### Properties of crystals that contain nitrogen: band gap, effective electron mass and effective hole mass

This table gives calculated band gap, effective electron mass and effective hole mass for 11 crystals that contain nitrogen. The calculations used PW91 and were run in SIESTA. Structural relaxation preceded the calculations and was carried out with PBE. As a quantity determined by the formula, the mean atomic mass is not among the calculated results.

| crystal | band gap (eV) | mean atomic mass (u) | electron mass (mₑ) | hole mass (mₑ) |
|---|---|---|---|---|
| Ga6P5N (C222) | 0.8 | 48.9 | 0.098 | 0.194 |
| Zn4SiGeSn2N8 (P1) | 1.3 | 44.5 | 0.152 | 0.452 |
| AlGa5In2N8 (P3m1) | 0.6 | 44.8 | 0.124 | 0.544 |
| ZnSiN2 (R3m) | 0.7 | 30.4 | 0.212 | 0.565 |
| YScInN3 (Imm2) | 1.1 | 48.5 | 0.386 | 0.626 |
| Al3GaInN5 (R3m) | 1.3 | 33.6 | 0.228 | 0.676 |
| ScAlInN3 (P3m1) | 1.7 | 38.1 | 0.525 | 0.692 |
| Al5Ga2BN8 (P3m1) | 3.0 | 24.8 | 0.317 | 0.715 |
| LaScGaN3 (P3m1) | 0.7 | 49.3 | 0.425 | 0.873 |
| Si3N4 (P6_3/m) | 4.1 | 20.0 | 0.496 | 1.001 |
| Ge2N2O (Cmc2_1) | 2.4 | 37.9 | 0.331 | 1.492 |

Of the crystals listed, Si3N4 has the largest band gap, at 4.1 eV, and AlGa5In2N8 has the smallest, at 0.6 eV. There is a general tendency for the mean atomic mass to be lower when the band gap is larger. Against this tendency, the mean atomic mass of Zn4SiGeSn2N8 is higher than that of ZnSiN2, 44.5 u as opposed to 30.4 u, even though Zn4SiGeSn2N8 has the larger band gap of the two (1.3 eV as opposed to 0.7 eV).